The table lists 8 crystals that contain nickel with their density, Poisson's ratio and Debye temperature, calculated with PBEsol in VASP.

| crystal | structure | density (g/cm³) | Poisson's ratio | elastic Debye temperature (K) |
|---|---|---|---|---|
| NiW3 | Cu3Au type | 17.6 | 0.36 | 312.47 |
| Ti6Co2NiW3 | Cmmm | 9.9 | 0.35 | 354.73 |
| NiPd | P4/nmm | 10.9 | 0.33 | 384.49 |
| Ni3IrSi8 | Pm-3m | 6.1 | 0.33 | 464.38 |
| NbNi3 | I4/mmm | 9.4 | 0.31 | 476.27 |
| FeNiPt2 | Pmmm | 16.0 | 0.31 | 361.26 |
| Al3CoNiRu | P3m1 | 6.9 | 0.28 | 548.93 |
| NiRu3 | P-6m2 | 11.8 | 0.28 | 525.12 |

Comparing any two crystals, the one with the higher Debye temperature usually has the lower Poisson's ratio. Ni3IrSi8 and FeNiPt2 go against this tendency: Ni3IrSi8 has the higher Debye temperature (464.38 K against 361.26 K), yet its Poisson's ratio, 0.33, is higher than that of FeNiPt2, 0.31. The highest Debye temperature belongs to Al3CoNiRu, at 548.93 K. The lowest belongs to NiW3, at 312.47 K.